The density of states near the Fermi level and mean nearest-neighbour distance of 12 films that contain phosphorus were obtained from r2SCAN calculations run in VASP 6.6.1, and the results are tabulated here.

```
crystal         crystal structure    film  DOS within 0.2 eV of the Fermi level (states/eV per atom)  mean nearest-neighbour distance (Å)
SrZrPI(11-20)                 R3m   6.0 Å                                                       0.62                               2.7766
ErP(001)                rock salt   5.6 Å                                                       2.05                               2.7587
SrSnP(100)                 P4/nmm   8.6 Å                                                       0.32                               2.6310
TaNbP2(010)                  Pmm2  14.9 Å                                                       0.35                               2.4885
AlP(10-10)              NiAs type   9.3 Å                                                       0.18                               2.4794
MoP(11-20)                WC type   8.0 Å                                                       0.89                               2.4101
KNi2Sb2P2(100)               Immm   6.3 Å                                                       0.57                               2.3971
Ru2P(111)            antifluorite   6.3 Å                                                       1.34                               2.3653
NbAsP(100)                   C2/m   4.0 Å                                                       0.54                               2.3225
LuCoCuP2(100)               I-4m2   3.8 Å                                                       0.29                               2.2689
CoWP(001)                    Pnma   6.7 Å                                                       0.55                               2.2346
CoP(100)                     Pnma   7.5 Å                                                       0.53                               2.1767
```

Of the crystals in the table, ErP(001) had the highest density of states near the Fermi level, at 2.05 states/eV per atom, and AlP(10-10) the lowest, at 0.18 states/eV per atom. No clear relation between the mean nearest-neighbour distance and the density of states near the Fermi level was seen in this table. Although SrZrPI(11-20) and ErP(001) were almost equal in mean nearest-neighbour distance (2.7766 Å and 2.7587 Å), their density of states near the Fermi level was not: 0.62 states/eV per atom for SrZrPI(11-20) and 2.05 states/eV per atom for ErP(001).